Listed below are 16 crystals of space group R-3m that contain fluorine with their volume per atom and density. The values were calculated in UPET at the PET-OMat-S level. The mean atomic mass in the table was not a result of the calculations but followed from the formula.

| crystal | volume per atom (Å³) | mean atomic mass (u) | density (g/cm³) |
|---|---|---|---|
| CaHgI2F2 | 37.1 | 88.74 | 3.97 |
| CaMnI2F2 | 34.5 | 64.47 | 3.11 |
| YSF | 19.8 | 46.65 | 3.91 |
| Cs2ZrCu3F12 | 17.7 | 43.09 | 4.05 |
| K4PtMoF12 | 17.5 | 37.52 | 3.57 |
| Cs4CdNi3F12 | 17.5 | 52.41 | 4.98 |
| NaLiSb2F12 | 17.2 | 31.34 | 3.02 |
| Cs4MnNi3F12 | 16.9 | 49.53 | 4.87 |
| K4MnPtF12 | 16.7 | 35.24 | 3.51 |
| LaOF | 16.1 | 57.97 | 5.97 |
| BaTiF6 | 15.0 | 37.40 | 4.13 |
| Na4CrPtF12 | 14.0 | 31.50 | 3.75 |
| CaCdF4 | 13.9 | 38.08 | 4.55 |
| YOF | 13.4 | 41.30 | 5.13 |
| CaCoF6 | 11.9 | 26.62 | 3.72 |
| TiOF | 10.5 | 27.62 | 4.38 |

In most cases, a higher mean atomic mass went with a larger volume per atom. One counterexample was YOF, whose mean atomic mass of 41.30 u was higher than that of NaLiSb2F12, at 31.34 u. Its volume per atom, 13.4 Å³, was nevertheless smaller than the 17.2 Å³ found for NaLiSb2F12. Of the crystals in the table, CaHgI2F2 had the largest volume per atom, at 37.1 Å³, and TiOF the smallest, at 10.5 Å³. Averaged over the 4 crystals that contain calcium, the volume per atom was 24.4 Å³. For the rest it was 16.0 Å³.

Not all of the crystals here are known to be makeable. Calculations of this kind did not decide this, and some exist only on paper.